# Transverse speed of sound and c-axis phonon-limited resistivity at 300 K of crystals that contain nickel

For 10 crystals that contain nickel, the transverse speed of sound and c-axis phonon-limited resistivity at 300 K were calculated with PBEsol, using the unnamed plane-wave code. The results are given in the following table.

| crystal | transverse speed of sound (km/s) | c-axis phonon-limited resistivity at 300 K (μΩ cm) |
|---|---|---|
| Ta2Al3Ni (P6_3/mmc) | 3.61 | 9 |
| NiPtGe (P4/nmm) | 1.76 | 15 |
| Al3NiIrRu (P4mm) | 3.56 | 8 |
| In2Ni3Au (P6/mmm) | 2.13 | 13 |
| NiRu (P4/mmm) | 3.46 | 12 |
| GaNi5As (P4/mmm) | 3.11 | 10 |
| NiIr3 (P4/mmm) | 3.12 | 9 |
| InNiAuSn (P3m1) | 1.84 | 18 |
| Ta2Al3Ni (R-3m) | 3.64 | 19 |
| InNi2Au (P4/mmm) | 2.31 | 8 |

The transverse speed of sound ranged from 1.76 km/s for NiPtGe to 3.64 km/s for Ta2Al3Ni (R-3m). For these crystals, the c-axis phonon-limited resistivity at 300 K was not a useful guide to the transverse speed of sound, as the two showed no clear relation.